# Crystals that contain tin: volume per atom and density

Here are 10 crystals that contain tin. The columns show volume per atom and density. These are calculated values. The method is PBE+SOC, and the program is VASP 6.6.1. The atomic mass column needs no calculation. The formula fixes it.

```
crystal,structure,volume per atom (Å³),mean atomic mass (u),density (g/cm³)
SnO2,fluorite,11.3,50.2,7.4
LaSn3,Cu3Au type,27.9,123.8,7.4
BaSnO3,cubic perovskite,14.7,60.8,6.9
SnPbSeS,R3m,27.3,109.2,6.7
SnC,zinc blende,16.6,65.4,6.6
SnTe,rock salt,32.9,123.2,6.2
SnSe,rock salt,27.7,98.8,5.9
SiGe4Sn3,P3m1,28.0,84.3,5.0
Si2GeSn,P3m1,25.1,61.9,4.1
Si3Sn,P3m1,24.0,50.7,3.5
```

The top value of the volume per atom belongs to SnTe: 32.9 Å³. The bottom value belongs to SnO2: 11.3 Å³. Compare the mean atomic mass with the volume per atom. Crystals with a higher mean atomic mass mostly have a larger volume per atom too. This is a tendency, not a rule. Not every pair fits. SnPbSeS has the higher mean atomic mass, 109.2 u compared with 84.3 u for SiGe4Sn3. Its volume per atom, 27.3 Å³, is smaller than the 28.0 Å³ of SiGe4Sn3. The mean atomic mass of SnO2 is 50.2 u. The mean atomic mass of Si3Sn is 50.7 u, nearly the same. The volume per atom is 11.3 Å³ for SnO2 and 24.0 Å³ for Si3Sn.